## Results for crystals of three elements: minimum direct gaps

I ran LDA (VWN) calculations in FLEUR MaX-R8.1 for 11 crystals of three elements, and the table gives their minimum direct gaps. Before these calculations, I relaxed the crystal structures with PBEsol. Unlike the other columns, the mean atomic mass follows from the formula alone and needs no calculation.

| crystal | structure | mean atomic mass (u) | minimum direct gap (eV) |
|---|---|---|---|
| Zn3CdO4 | P3m1 | 47 | 0.151 |
| Li4PCl | R-3m | 16 | 0.539 |
| Cd6SeS5 | P3m1 | 76 | 0.543 |
| InAgO2 | P6_3/mmc | 64 | 0.990 |
| YGaN2 | P3m1 | 47 | 1.120 |
| HfSn3O8 | P-4m2 | 55 | 1.387 |
| CdSb2O6 | P-31m | 50 | 1.800 |
| Hf3SnO8 | Cmmm | 65 | 1.935 |
| Ta2Cd2O7 | Fd-3m | 64 | 2.317 |
| SrZrO3 | cubic perovskite | 45 | 3.534 |
| Si5GeN8 | I-4 | 23 | 3.743 |

In this set, Si5GeN8 has the largest minimum direct gap and Zn3CdO4 the smallest minimum direct gap, with values of 3.743 eV and 0.151 eV. In this table, the mean atomic mass and the minimum direct gap show no clear relation.